Crystals that contain oxygen: calculated band gap and mean nearest-neighbour distance

The table below lists 9 crystals that contain oxygen together with their band gap and mean nearest-neighbour distance, all of which were calculated with PBEsol in GPAW.

| crystal | band gap (eV) | mean nearest-neighbour distance (Å) |
|---|---|---|
| LaCeO3 (P3m1) | 0.000 | 2.3836 |
| HfPbSO2 (P4/mmm) | 1.303 | 2.3224 |
| Y2O3 (R-3c) | 4.425 | 2.2203 |
| Ca2ZnO3 (P-6m2) | 1.468 | 2.2001 |
| LaFeO3 (cubic perovskite) | 0.000 | 2.0677 |
| VRuO3 (R32) | 0.000 | 1.9640 |
| CaMgCrO4 (I4mm) | 0.000 | 1.9284 |
| LuVO4 (I4_1/amd) | 2.873 | 1.7956 |
| KNO3 (R3m) | 3.030 | 1.5626 |

The mean nearest-neighbour distance does not appear to follow the band gap in any clear way for these crystals.